Crystals that contain bismuth: formation energy and volume per atom

Each row gives one of 11 crystals that contain bismuth. The columns hold the formation energy and volume per atom, as calculated with PBEsol in VASP.

| crystal | structure | formation energy (eV/atom) | volume per atom (Å³) |
|---|---|---|---|
| BiTe | P6_3/mmc | 0.129 | 40.1 |
| InCuSnBi | P3m1 | 0.064 | 24.5 |
| In4BiSbP2 | R3m | −0.033 | 30.5 |
| Au2SnBi2Sb | Pmm2 | −0.053 | 26.7 |
| Zn2Ni2BiAs | P4mm | −0.061 | 15.3 |
| Ga4BiSb3 | P-43m | −0.073 | 29.3 |
| AgBiSe2 | P4/mmm | −0.160 | 24.1 |
| Li2BiAsO6 | R3 | −1.471 | 11.0 |
| Ca8Bi3PO2 | Amm2 | −1.609 | 24.8 |
| Ba2IrBiO6 | Fm-3m | −1.820 | 15.2 |
| Sr2AlBiO6 | Fm-3m | −2.352 | 12.5 |

The formation energy ranges from −2.352 eV/atom for Sr2AlBiO6 to 0.129 eV/atom for BiTe. Sorting by volume per atom roughly sorts by formation energy in the same direction. The match is not exact. Compare Ga4BiSb3 with InCuSnBi. The volume per atom of Ga4BiSb3 is larger, at 29.3 Å³ versus 24.5 Å³. Its formation energy, at −0.073 eV/atom versus 0.064 eV/atom, is lower all the same. The 4 crystals that contain oxygen have a mean formation energy of −1.813 eV/atom. The others have a mean of −0.027 eV/atom. A similar volume per atom does not mean a similar formation energy. InCuSnBi has 24.5 Å³ and 0.064 eV/atom, while Ca8Bi3PO2 has 24.8 Å³ and −1.609 eV/atom. Calculations of this kind do not show whether all of these crystals can be made. Some exist only on paper.